Below are 10 sheets that contain sulfur. For each, the ionisation energy, minimum direct gap and electron affinity are given. The values come from MS2 calculations in GPAW. Before these calculations, the structures were relaxed with PBE+D3(BJ).

| crystal | form | ionisation energy (eV) | minimum direct gap (eV) | electron affinity (eV) |
|---|---|---|---|---|
| WS2 | 2 layers | 5.409 | 1.9 | 3.946 |
| MoS2 | turned 180°, S over a hollow | 5.623 | 1.7 | 4.351 |
| Sb2S3 | 2 layers | 5.657 | 0.6 | 5.095 |
| GaS | 4 layers | 5.881 | 2.3 | 3.952 |
| WMoS4 | single layer | 5.974 | 1.8 | 4.162 |
| PtS2 | turned 180°, S over S | 6.263 | 1.8 | 4.616 |
| InS | parallel, S over S | 6.389 | 1.9 | 4.514 |
| HfS2 | 5 layers | 6.474 | 2.1 | 5.279 |
| GaSBr | 2 layers | 6.654 | 1.9 | 4.869 |
| SnS2 | turned 180°, S over Sn | 7.014 | 2.1 | 5.173 |

As a rule, the ionisation energy is higher where the electron affinity is larger. The rule is not strict. Not every pair fits. For Sb2S3 the electron affinity is 5.095 eV and the ionisation energy is 5.657 eV. For InS they are 4.514 eV and 6.389 eV. The ionisation energy of Sb2S3 is lower, although its electron affinity is larger. Likewise, the electron affinity of MoS2, 4.351 eV, is larger than that of GaS, 3.952 eV. The ionisation energy of MoS2 is lower, however: 5.623 eV compared with 5.881 eV. The electron affinity ranges from 3.946 eV for WS2 to 5.279 eV for HfS2.